**Mean nearest-neighbour distance and effective electron mass of crystals that contain calcium**

We calculated the mean nearest-neighbour distance and effective electron mass of 10 crystals that contain calcium with LDA, using Quantum ESPRESSO 7.5, and collected the results in the table.

```
crystal    structure  mean nearest-neighbour distance (Å)  electron mass (mₑ)
CaMg2Sb2       P-3m1                                 2.88               0.294
Ca2IBr3        P-6m2                                 2.78               0.399
CaCd2P2        P-3m1                                 2.64               0.118
CaZn2P2        P-3m1                                 2.47               0.325
CaZnSeS         P3m1                                 2.45               0.187
Ca2RuH6        Fm-3m                                 1.87               0.643
Sr3CaO8          R-3                                 1.78               1.473
CaCdSi2O6       C2/c                                 1.73               0.429
CaMg3O8          R-3                                 1.68               1.576
CaBe3O8          R-3                                 1.62               1.147
```

Start with the extremes: the mean nearest-neighbour distance is largest for CaMg2Sb2, at 2.88 Å, and smallest for CaBe3O8, at 1.62 Å. There is a clear tendency in the table. Crystals whose mean nearest-neighbour distance is larger usually have an effective electron mass that is smaller. Not every pair follows this. For Ca2IBr3 and CaZnSeS the mean nearest-neighbour distance is 2.78 Å and 2.45 Å, and the effective electron mass is 0.399 mₑ and 0.187 mₑ, so Ca2IBr3 has the larger mean nearest-neighbour distance but the larger effective electron mass.